For 14 crystals that contain tantalum, the maximum zone-centre phonon frequency without LO shift, formation energy and elastic constant C12 were calculated with PBEsol using the unnamed plane-wave code, and the results are collected in the table below.

| crystal | structure | max. phonon at Γ, no LO shift (cm⁻¹) | formation energy (eV/atom) | C12 (GPa) |
|---|---|---|---|---|
| Y4TaN5 | I4 | 520.1 | -1.7219 | 99.0 |
| TiTaCN | P3m1 | 747.3 | -1.1402 | 177.3 |
| Ta2NbCN2 | P-6m2 | 691.2 | -1.0072 | 208.2 |
| HfTaNbC3 | I4mm | 645.6 | -0.7818 | 215.1 |
| HfTaAlC | P-6m2 | 647.2 | -0.6736 | 95.1 |
| Ta5NbC3 | P31m | 682.8 | -0.6465 | 163.9 |
| TaW2N3 | P-62m | 590.7 | -0.6342 | 207.1 |
| TiTaSi2 | P-6m2 | 416.2 | -0.4582 | 146.3 |
| TaRhRu2 | P4/mmm | 218.4 | -0.3305 | 237.8 |
| Ta2Al5Rh | P4/mmm | 343.9 | -0.2566 | 139.6 |
| Ti3Ta3Al2 | R32 | 307.3 | -0.1749 | 111.7 |
| TiTaMo | P3m1 | 216.3 | -0.0936 | 178.6 |
| TaW2Mo | Heusler | 224.5 | -0.0791 | 190.8 |
| Ti2TaW | Heusler | 221.0 | 0.0936 | 160.8 |

Of the crystals in the table, TaRhRu2 has the highest elastic constant C12 (237.8 GPa) and HfTaAlC the lowest (95.1 GPa). Within this table, the elastic constant C12 and the maximum zone-centre phonon frequency without LO shift show no clear relation to each other. Averaged over the 3 crystals that contain aluminium, the elastic constant C12 is 115.5 GPa. For the others, the mean is 180.4 GPa.